This brief covers 14 crystals that contain tantalum. The minimum direct gap and volume per atom in the table come from my PBE+D3(BJ) calculations in VASP. The column for mean atomic mass is derived from each formula, not computed.

| crystal | structure | mean atomic mass (u) | minimum direct gap (eV) | volume per atom (Å³) |
|---|---|---|---|---|
| Ta2Se5 | Pmmn | 108 | 0.80 | 31.1 |
| ScTa2BiSe8 | P2 | 104 | 0.50 | 24.4 |
| TaGaAs2Br2 | Pm | 93 | 0.76 | 22.9 |
| TaIrS4 | Pmn2_1 | 84 | 0.31 | 18.6 |
| TaReMo2S8 | Imm2 | 68 | 1.50 | 17.5 |
| YTaBr2Cl6 | P1 | 64 | 1.70 | 29.3 |
| LuTaCl8 | P2 | 64 | 2.01 | 27.3 |
| Ta2O5 | Cmcm | 63 | 3.23 | 14.2 |
| LaTaCl8 | P2 | 60 | 2.17 | 29.2 |
| YTaCl8 | P2 | 55 | 2.07 | 27.9 |
| TaAsCl8 | P2 | 54 | 2.32 | 27.3 |
| ScTaCl8 | P2 | 51 | 2.14 | 26.4 |
| TaNb2VO10 | Pm | 41 | 2.10 | 12.3 |
| TaAsF8 | Cmmm | 41 | 2.79 | 15.2 |

Ta2O5 has the largest minimum direct gap here (3.23 eV), while TaIrS4 has the smallest (0.31 eV). The mean atomic mass and the minimum direct gap tend to move in opposite directions in this table. Compare Ta2O5 with TaNb2VO10: Ta2O5 has the higher mean atomic mass (63 u versus 41 u), but a minimum direct gap (3.23 eV) that is larger than that of TaNb2VO10 (2.10 eV).